### Computed defect formation energy, outward shift of the neighbours and maximum shift of a host atom for oxygen vacancies in crystals that contain oxygen

Listed below are the defect formation energy, outward shift of the neighbours and maximum shift of a host atom of 7 oxygen vacancies in crystals that contain oxygen, as calculated with SevenNet-l3i5 in SevenNet.

```
crystal   crystal structure                                      defect  defect formation energy (eV)  mean outward shift of neighbours (Å)  max. shift of a host atom (Å)
Al2SiO5                Pnma  O vacancy (next to 3 Al), cell of 31 atoms                          7.32                                 −0.15                            0.4
Sr2PbO4                Pbam  O vacancy (next to 1 Pb), cell of 27 atoms                          3.10                                 −0.11                            0.2
MgCd4O5                Immm   O vacancy (site 1 of 3), cell of 29 atoms                          2.82                                 −0.11                            0.1
CsSbP2O8                P-3   O vacancy (4-fold site), cell of 35 atoms                          3.59                                 −0.10                            0.1
ZrHf3O8                Amm2   O vacancy (site 1 of 6), cell of 23 atoms                          6.06                                 −0.08                            0.1
Zr3HfO8                Amm2   O vacancy (site 1 of 6), cell of 23 atoms                          6.08                                 −0.06                            0.2
RhO2               P4_2/mnm                 O vacancy, cell of 23 atoms                          2.35                                  0.04                            0.1
```

A higher defect formation energy usually goes with a larger maximum shift of a host atom in this table, with some exceptions. For the O vacancy in ZrHf3O8 and the O vacancy in Sr2PbO4 the tendency is reversed: defect formation energy 6.06 eV against 3.10 eV, maximum shift of a host atom 0.1 Å against 0.2 Å, so the O vacancy in ZrHf3O8 has the higher defect formation energy but the smaller maximum shift of a host atom. At the top end of the defect formation energy range stands the O vacancy in Al2SiO5 with 7.32 eV. The bottom end is the O vacancy in RhO2 with 2.35 eV. All defects are taken as neutral. Their energies refer to exchange of atoms with the pure elements.